Calculated Poisson's ratio, transverse speed of sound and minimum optical phonon frequency of crystals of space group P3m1 that contain nitrogen

For 18 crystals of space group P3m1 that contain nitrogen I computed the Poisson's ratio, transverse speed of sound and minimum optical phonon frequency with PBE in VASP 6.6.1. The table gives the results.

<table>
<tr><th>crystal</th><th>Poisson's ratio</th><th>transverse speed of sound (km/s)</th><th>min. optical phonon at Γ (cm⁻¹)</th></tr>
<tr><td>GaIn2Sb2N</td><td>0.32</td><td>1.86</td><td>32</td></tr>
<tr><td>HgSiAsN</td><td>0.30</td><td>2.24</td><td>52</td></tr>
<tr><td>YInN2</td><td>0.34</td><td>2.61</td><td>100</td></tr>
<tr><td>AlWCN</td><td>0.34</td><td>3.04</td><td>144</td></tr>
<tr><td>ScInN2</td><td>0.33</td><td>3.07</td><td>119</td></tr>
<tr><td>InBAsN</td><td>0.26</td><td>3.27</td><td>92</td></tr>
<tr><td>YScGaN3</td><td>0.34</td><td>3.37</td><td>83</td></tr>
<tr><td>Al3AsPN</td><td>0.32</td><td>3.47</td><td>79</td></tr>
<tr><td>YScInN3</td><td>0.26</td><td>3.95</td><td>99</td></tr>
<tr><td>ScAl2InN4</td><td>0.30</td><td>4.03</td><td>85</td></tr>
<tr><td>Al3P2N</td><td>0.29</td><td>4.37</td><td>93</td></tr>
<tr><td>ScAlN2</td><td>0.32</td><td>4.48</td><td>202</td></tr>
<tr><td>Al3PN2</td><td>0.29</td><td>4.60</td><td>119</td></tr>
<tr><td>YScAlN3</td><td>0.26</td><td>4.75</td><td>140</td></tr>
<tr><td>NbMoCN</td><td>0.24</td><td>4.88</td><td>194</td></tr>
<tr><td>ScAlGaN3</td><td>0.25</td><td>5.02</td><td>125</td></tr>
<tr><td>MgSiN2</td><td>0.27</td><td>5.22</td><td>208</td></tr>
<tr><td>B2PN</td><td>0.16</td><td>7.70</td><td>275</td></tr>
</table>

In general, where the minimum optical phonon frequency is higher, the transverse speed of sound tends to be higher too. Compared with Al3P2N, AlWCN has a higher minimum optical phonon frequency (144 cm⁻¹ against 93 cm⁻¹) and still a transverse speed of sound that is lower (3.04 km/s against 4.37 km/s). YInN2 likewise does not follow the tendency when compared with Al3AsPN. Its minimum optical phonon frequency is higher (100 cm⁻¹ versus 79 cm⁻¹), but its transverse speed of sound is lower (2.61 km/s versus 3.47 km/s). In the series YScAlN3 140 cm⁻¹, YScGaN3 83 cm⁻¹, YScInN3 99 cm⁻¹, where one element moves down a group, the minimum optical phonon frequency does not change in one direction. The minimum optical phonon frequency ranges from 32 cm⁻¹ for GaIn2Sb2N to 275 cm⁻¹ for B2PN. Some of these crystals exist only on paper, and calculations like these do not tell whether all of them can be made.